Using LDA in VASP, we calculated the lattice parameter a and density of 10 crystals of space group R-3m that contain arsenic, and the results are collected in the table below. The mean atomic mass is given by the formula of each crystal, not by the calculations.

```
crystal	mean atomic mass (u)	a (Å)	density (g/cm³)
NaAsF4	29.0	3.7726	4.051
Al2AsP	40.0	3.5907	3.956
Sc2AsO	45.2	3.4208	5.158
Ga2AsP	61.3	3.6175	5.925
NaAs3	61.9	5.0237	3.279
As	74.9	3.7746	6.059
In2AsP	83.9	3.8850	6.639
MgHfAs2	88.2	3.7756	7.483
Sn2AsI	109.8	4.2438	6.317
DyAs	118.7	3.9929	8.612
```

Of all the crystals here, NaAs3 has the largest lattice parameter a, at 5.0237 Å, and Sc2AsO the smallest lattice parameter a, at 3.4208 Å. Where the lattice parameter a is larger, the mean atomic mass is usually higher as well. One pair that breaks the pattern is NaAs3 and MgHfAs2. Although NaAs3 has a larger lattice parameter a (5.0237 Å, compared with 3.7756 Å for MgHfAs2), its mean atomic mass is lower (61.9 u, compared with 88.2 u). Where only one element changes, going down a group of the periodic table, the lattice parameter a climbs each time (Al2AsP 3.5907 Å, Ga2AsP 3.6175 Å, In2AsP 3.8850 Å). With a lattice parameter a of 3.7726 Å, NaAsF4 nearly matches MgHfAs2 at 3.7756 Å, yet the two part company on mean atomic mass, with 29.0 u and 88.2 u.